## Calculated maximum gap near the Fermi level and maximum atomic spin moment of nitrogen vacancies

For 11 nitrogen vacancies, the maximum gap near the Fermi level and maximum atomic spin moment were calculated with r2SCAN using GPAW 26.7.0. The results are collected in the following table.

\begin{tabular}{lrrrr}
\hline
crystal & crystal structure & defect & max. gap near the Fermi level (eV) & max. spin moment of an atom (μB) \\
\hline
Al3AsPN & Imm2 & N vacancy, cell of 29 atoms & 0.3 & 0.044 \\
ZrSi4GeN8 & I-4 & N vacancy (next to 2 Si), cell of 27 atoms & 0.8 & 0.141 \\
Si3Ge3N8 & C2 & N vacancy (site 4 of 4), cell of 27 atoms & 1.2 & 0.145 \\
Zr3Si3N8 & R3 & N vacancy (next to 3 Si), cell of 27 atoms & 1.2 & 0.087 \\
Hf3Si3N8 & C2 & N vacancy (site 3 of 4), cell of 27 atoms & 1.3 & 0.255 \\
Si5GeN8 & I-4 & N vacancy (next to 1 Ge and 2 Si), cell of 27 atoms & 1.3 & 0.183 \\
Ge3N4 & P31c & N vacancy (site 4 of 4), cell of 27 atoms & 1.5 & 0.091 \\
Si2N2O & Cmc2\_1 & N vacancy, cell of 29 atoms & 1.9 & 0.197 \\
Al5InN6 & Cm & N vacancy (site 6 of 6), cell of 35 atoms & 2.2 & 0.073 \\
AlBN2 & P3m1 & N vacancy (next to 1 B), cell of 35 atoms & 2.7 & 0.122 \\
AlN & wurtzite & N vacancy, cell of 35 atoms & 3.0 & 0.061 \\
\hline
\end{tabular}

Comparing the maximum atomic spin moment with the maximum gap near the Fermi level across the table reveals no clear pattern. The largest maximum atomic spin moment in the table belongs to the N vacancy in Hf3Si3N8, at 0.255 μB. The smallest belongs to the N vacancy in Al3AsPN, at 0.044 μB. For the 6 entries that contain silicon, the maximum atomic spin moment averages 0.168 μB. The remaining entries average 0.078 μB.